## Computed surface energy and mean nearest-neighbour distance for a set of films with (001) faces

Here we look at 13 films with (001) faces. Their surface energy and mean nearest-neighbour distance, as listed below, are results of calculations with PET-OMat-S+D3(BJ), performed in UPET.

| crystal | crystal structure | film | surface energy (J/m²) | mean nearest-neighbour distance (Å) |
|---|---|---|---|---|
| CsGaS2(001) | C2/c | 5.5 Å | 0.45 | 2.5129 |
| Na3PS4(001) | I-43m | 6.9 Å | 0.47 | 2.3295 |
| Ga2AsP(001) | C2/m | 6.7 Å | 0.80 | 2.3559 |
| ZrGeO4(001) | I4_1/a | 10.5 Å | 1.22 | 1.8450 |
| SrZnO2(001) | Pnma | 11.3 Å | 1.22 | 2.0685 |
| ZrTiO4(001) | P2/c | 10.3 Å | 1.24 | 1.9412 |
| TiO2(001) | I4_1/amd | 4.8 Å | 1.34 | 1.9352 |
| LaScO3(001) | Pnma | 8.5 Å | 1.44 | 2.1234 |
| SnO2(001) | rutile | 8.0 Å | 2.14 | 2.0235 |
| TaNO(001) | P2_1/c | 7.6 Å | 2.16 | 1.9604 |
| Lu2In3N5(001) | Immm | 8.3 Å | 2.27 | 2.2911 |
| FeSi(001) | P2_13 | 4.4 Å | 2.89 | 2.2761 |
| Sc2AlN3(001) | Immm | 13.9 Å | 3.13 | 2.0920 |

The surface energy ranges from 0.45 J/m² for CsGaS2(001) to 3.13 J/m² for Sc2AlN3(001). The mean nearest-neighbour distance does not follow the surface energy in any clear way here.